# Poisson's ratio, band gap and elastic constant C33 of crystals of space group P6_3/m

For 6 crystals of space group P6_3/m, the table gives the Poisson's ratio, band gap and elastic constant C33 as calculated with r2SCAN. The calculations were run in the unnamed plane-wave code.

| crystal | Poisson's ratio | band gap (eV) | C33 (GPa) |
|---|---|---|---|
| Nb3Te4 | 0.2420 | 0.000 | 130.66 |
| Nb3Se4 | 0.2493 | 0.000 | 170.04 |
| Nb3S4 | 0.2548 | 0.000 | 195.03 |
| Sn3N4 | 0.3618 | 0.532 | 274.44 |
| Ge3N4 | 0.3071 | 2.666 | 436.09 |
| Si3N4 | 0.2802 | 4.990 | 570.40 |

Looking down the columns, the crystals with the larger band gap usually also have the higher elastic constant C33. Taking the 3 crystals that contain niobium on their own, their band gap averages 0.000 eV, against 2.729 eV for the rest.